Computed distance to the site's neighbours, substitution energy and change in volume per atom for arsenic-doped crystals

The table lists the distance to the site's neighbours, substitution energy and change in volume per atom of 13 arsenic-doped crystals. All values were calculated with r2SCAN+rVV10 in VASP.

\begin{tabular}{lrrrrr}
\hline
crystal & crystal structure & defect & mean distance to neighbours (Å) & substitution energy (eV) & change in volume (\%) \\
\hline
Al4C3 & R-3m & As-doped, +1.5\% biaxial strain in the (0001) plane, cell of 28 atoms & 2.3157 & 3.04 & 2.634 \\
MoTe2 & P6\_3/mmc & As-doped, cell of 24 atoms & 2.7309 & 3.08 & 1.985 \\
ZnPbS2 & R3m & As-doped, cell of 28 atoms & 2.4519 & 2.29 & 0.843 \\
Sn3Te4 & R-3m & As-doped, cell of 28 atoms & 2.9906 & 0.74 & -0.746 \\
TiMoTe2Se2 & P3m1 & As-doped, cell of 24 atoms & 2.4953 & 1.69 & -0.751 \\
SnS2 & CdI2 type & As-doped, cell of 27 atoms & 2.5112 & 1.99 & -1.277 \\
NbWTe3S & P3m1 & As-doped, cell of 24 atoms & 2.5468 & 0.58 & -1.394 \\
Mo4Te7Se & P3m1 & As-doped, cell of 36 atoms & 2.5235 & 0.66 & -1.501 \\
Mo2Te3S & P3m1 & As-doped, cell of 24 atoms & 2.5877 & 0.33 & -1.511 \\
Sc2Ge2Te5 & P-3m1 & As-doped, cell of 36 atoms & 2.7445 & 0.50 & -1.863 \\
WTe2 & P6\_3/mmc & As-doped, cell of 24 atoms & 2.5238 & 0.65 & -1.953 \\
Sc4GeTe7 & P-3m1 & As-doped, cell of 36 atoms & 2.8445 & 0.69 & -2.081 \\
W3MoTe4Se4 & Pm & As-doped, cell of 24 atoms & 2.6101 & 0.62 & -3.904 \\
\hline
\end{tabular}

The substitution energy is highest for As-doped MoTe2 and lowest for As-doped Mo2Te3S. Where the change in volume per atom is larger, the substitution energy is usually higher too. The tendency does not hold for As-doped NbWTe3S and As-doped Sc4GeTe7. Although the change in volume per atom of As-doped NbWTe3S is larger (−1.394 % against −2.081 %), its substitution energy is lower (0.58 eV against 0.69 eV). A second deviation occurs for As-doped Mo2Te3S and As-doped W3MoTe4Se4. Although the change in volume per atom of As-doped Mo2Te3S is larger (−1.511 % against −3.904 %), its substitution energy is lower (0.33 eV against 0.62 eV). The 10 crystals that contain tellurium have a mean substitution energy of 0.95 eV. The others have a mean of 2.44 eV.

All defects are neutral, and their energies refer to exchange of atoms with the pure elements.